For 6 crystals of space group P2_13, the lattice parameter a and minimum direct gap were calculated with r2SCAN, using GPAW 26.7.0, and the results are collected in the table.

```
crystal	a (Å)	minimum direct gap (eV)
FeSi	4.42	0.34
CoSbS	5.83	1.03
RuGe	4.86	0.29
OsSi	4.76	0.66
NaBrO3	6.69	4.91
RuSi	4.72	0.39
```

The minimum direct gap and the lattice parameter a move mostly in the same direction: a larger minimum direct gap usually goes with a larger lattice parameter a. The minimum direct gap of RuSi is larger than that of RuGe, 0.39 eV compared with 0.29 eV, and still its lattice parameter a is smaller: 4.72 Å for RuSi, 4.86 Å for RuGe.